# Minimum direct gap and effective electron mass: results for crystals of space group Cm

This table holds minimum direct gap and effective electron mass for 17 crystals of space group Cm. The calculations used PBE as implemented in CP2K. Before the calculations, the structures were relaxed with r2SCAN. Unlike the other columns, the mean atomic mass follows directly from the formula.

| crystal | minimum direct gap (eV) | mean atomic mass (u) | electron mass (mₑ) |
|---|---|---|---|
| Cd6TeSe2S3 | 0.5 | 88.02 | 0.08 |
| GaAlSb2 | 0.6 | 85.06 | 0.05 |
| Zn4Cd2Te3S3 | 0.5 | 80.44 | 0.10 |
| Al2GaInSe6 | 1.3 | 71.23 | 0.24 |
| La3LuO6 | 3.9 | 68.77 | 1.30 |
| Ti2SnPb3O9 | 2.5 | 65.34 | 1.33 |
| Zr3Hf3N4O6 | 3.0 | 60.07 | 1.05 |
| ScAlIn2N4 | 1.4 | 44.70 | 0.21 |
| LuAlGa2O6 | 2.6 | 43.74 | 0.33 |
| Sc2HfGeO7 | 4.5 | 41.18 | 1.73 |
| Y2SiSnO7 | 4.0 | 39.69 | 0.53 |
| Al2Ga3InN6 | 1.9 | 38.50 | 0.20 |
| Y2ZrSiO7 | 4.9 | 37.19 | 0.51 |
| NbVO5 | 2.0 | 31.98 | 1.40 |
| ScAlGa2O6 | 3.1 | 30.74 | 0.35 |
| LaSc5Al2O12 | 4.0 | 30.48 | 3.45 |
| MgSiO3 | 1.5 | 20.08 | 0.44 |

The 11 crystals that contain oxygen have a mean minimum direct gap of 3.3 eV. For the others, the mean is 1.0 eV. The effective electron mass and the minimum direct gap mostly go together: a larger effective electron mass usually means a larger minimum direct gap. NbVO5 is an exception. Its effective electron mass is larger than that of Y2ZrSiO7 (1.40 mₑ against 0.51 mₑ), but its minimum direct gap is smaller (2.0 eV against 4.9 eV).